For 9 crystals of two elements, the density and density of states near the Fermi level were calculated with LDA using GPAW, and the results are collected in the table below. Unlike the other columns, the mean atomic mass was not calculated. It is fixed by the formula of each crystal.

```
crystal              mean atomic mass (u)  density (g/cm³)  DOS within 0.2 eV of the Fermi level (states/eV per atom)
Ta7Ir (Pm-3)                          182           17.904                                                       0.84
NiSi (CsCl type)                       43            6.675                                                       0.27
Hf2Si (I4/mcm)                        128           11.996                                                       0.42
CoS (NiAs type)                        45            6.488                                                       0.77
HfSi2 (Cmcm)                           78            8.310                                                       0.23
Si7C (P3m1)                            26            2.522                                                       0.11
FeSb (NiAs type)                       89            9.166                                                       0.83
HfCo2 (cubic Laves)                    99           13.032                                                       1.28
GaP (NiAs type)                        50            5.068                                                       0.37
```

The highest density of states near the Fermi level here is that of HfCo2, 1.28 states/eV per atom, and the lowest is found for Si7C, 0.11 states/eV per atom. The density of states near the Fermi level and the density broadly move together. A crystal with a higher density of states near the Fermi level will usually have a higher density, though not always. Compare CoS with HfSi2: CoS has the higher density of states near the Fermi level (0.77 states/eV per atom against 0.23 states/eV per atom) but the lower density (6.488 g/cm³ against 8.310 g/cm³). The density of states near the Fermi level hardly distinguishes Ta7Ir from FeSb, with 0.84 states/eV per atom against 0.83 states/eV per atom. The density, by contrast, is 17.904 g/cm³ for Ta7Ir and 9.166 g/cm³ for FeSb. Of the crystals in the table, 4 contain silicon. Their mean density of states near the Fermi level is 0.26 states/eV per atom, whereas that of the rest is 0.82 states/eV per atom.